A table of formation energy and band gap for crystals that contain yttrium

Below are the formation energy and band gap of 9 crystals that contain yttrium, obtained from PBE calculations in Quantum ESPRESSO. The mean atomic mass is independent of the calculations, being determined by the formula.

```
crystal,structure,formation energy (eV/atom),mean atomic mass (u),band gap (eV)
La2YScO6,P-3m1,-3.13,51,1.925
YAlO3,C2/m,-3.11,33,3.992
YAlO3,Cm,-3.08,33,3.395
Y2MgTiS6,P-6m2,-1.56,44,0.000
YSc2AlN4,I4/mmm,-1.53,33,0.420
Y3SbAs2,Immm,-1.41,90,0.000
Y3Al3Sb2N8,Pm,-0.85,44,0.593
LaYNi2Se6,P4/mmm,-0.79,82,0.000
BaYAs,I4/mmm,-0.69,100,0.000
```

The band gap broadly decreases as the mean atomic mass increases across the table. Compared with YSc2AlN4, La2YScO6 has a higher mean atomic mass (51 u against 33 u) but a larger band gap (1.925 eV against 0.420 eV), contrary to the trend. Of the crystals listed, 3 contain oxygen. Their band gap averages 3.104 eV, that of the others 0.169 eV.